# Films that contain oxygen compared by surface energy and mean nearest-neighbour distance

Calculations with PET-OMat-S+D3(BJ) in UPET supplied the surface energy and mean nearest-neighbour distance shown for the 17 films that contain oxygen in this table.

```
crystal         crystal structure    film  surface energy (J/m²)  mean nearest-neighbour distance (Å)
LiSiNO(100)                Pca2_1   7.8 Å                   1.95                                 1.69
GaBiO3(001)                  Pcca  14.9 Å                   1.44                                 1.92
Sr2HfO4(010)                 Pbam  10.3 Å                   1.42                                 2.18
MgZn3O4(11-20)               P3m1   4.9 Å                   1.35                                 1.92
In2O3(10-11)                 R-3c   4.6 Å                   1.32                                 2.09
LiNbO3(11-20)                 R3c  10.3 Å                   1.30                                 1.89
TiO2(010)                    Pbca  13.9 Å                   1.26                                 1.87
SnSiO4(010)                P2_1/c   4.6 Å                   1.21                                 1.77
Cu2O(111)                   Pn-3m  12.4 Å                   1.20                                 1.84
LaZnSbO(100)               P4/nmm   6.3 Å                   0.94                                 2.46
Mg2CdO3(110)               I4/mmm   8.9 Å                   0.84                                 2.13
Sc2O3(0001)                 P-3m1   5.5 Å                   0.82                                 2.12
MgSn2O3(010)               P2_1/m   4.0 Å                   0.76                                 2.06
Ag2O(111)                   Pn-3m  10.9 Å                   0.73                                 2.06
Ga2O3(100)                   C2/m  18.2 Å                   0.73                                 1.88
TaVO5(010)                 P2_1/m   5.6 Å                   0.72                                 1.79
SiGeO4(100)                  P2_1   4.3 Å                   0.58                                 1.66
```

Within this table there is no discernible connection between the mean nearest-neighbour distance and the surface energy. At 1.95 J/m², the surface energy of LiSiNO(100) is the highest listed, whereas that of SiGeO4(100), at 0.58 J/m², is the lowest. With a mean nearest-neighbour distance of 2.09 Å for In2O3(10-11) and 2.06 Å for Ag2O(111), the two are close in this respect, whereas the surface energy is 1.32 J/m² for In2O3(10-11) and 0.73 J/m² for Ag2O(111).